This table gives calculated values of the density and mean nearest-neighbour distance for 15 crystals of space group I-42d. The calculations used PET-OMat-S and were carried out in UPET. The mean atomic mass given in the table is not a result of the calculations. It follows directly from the chemical formula.

\begin{tabular}{lrrr}
\hline
crystal & mean atomic mass (u) & density (g/cm³) & mean nearest-neighbour distance (Å) \\
\hline
SiS2 & 30.7 & 2.194 & 2.1519 \\
MgSiN2 & 20.1 & 3.087 & 1.8501 \\
BeSiN2 & 16.3 & 3.182 & 1.7615 \\
BeGeP2 & 35.9 & 3.361 & 2.2186 \\
KInSe2 & 78.0 & 3.739 & 2.7939 \\
NaGaSe2 & 62.7 & 3.761 & 2.5611 \\
NaInSe2 & 73.9 & 3.867 & 2.6965 \\
GeSe2 & 76.9 & 4.256 & 2.4010 \\
LiInSe2 & 69.9 & 4.289 & 2.5874 \\
CdGeP2 & 61.7 & 4.436 & 2.4178 \\
AlInAs2 & 72.9 & 4.601 & 2.5332 \\
AlAgSe2 & 73.2 & 4.809 & 2.4874 \\
ScInN2 & 46.9 & 5.072 & 2.1325 \\
GaAgO2 & 52.4 & 6.168 & 2.0062 \\
MgHfN2 & 57.7 & 6.713 & 2.0815 \\
\hline
\end{tabular}

- The values of the mean nearest-neighbour distance span the interval between 1.7615 Å, found for BeSiN2, and 2.7939 Å, found for KInSe2.
- The mean atomic mass and the mean nearest-neighbour distance vary largely in the same direction: a higher mean atomic mass usually coincides with a larger mean nearest-neighbour distance.
- One deviation concerns GeSe2 and NaGaSe2. The mean atomic mass is higher for GeSe2, at 76.9 u against 62.7 u, but the mean nearest-neighbour distance of GeSe2, 2.4010 Å, is smaller than that of NaGaSe2, 2.5611 Å.
- The series LiInSe2 2.5874 Å, NaInSe2 2.6965 Å, KInSe2 2.7939 Å, in which one element is exchanged for heavier members of its group, shows a mean nearest-neighbour distance that increases at each step.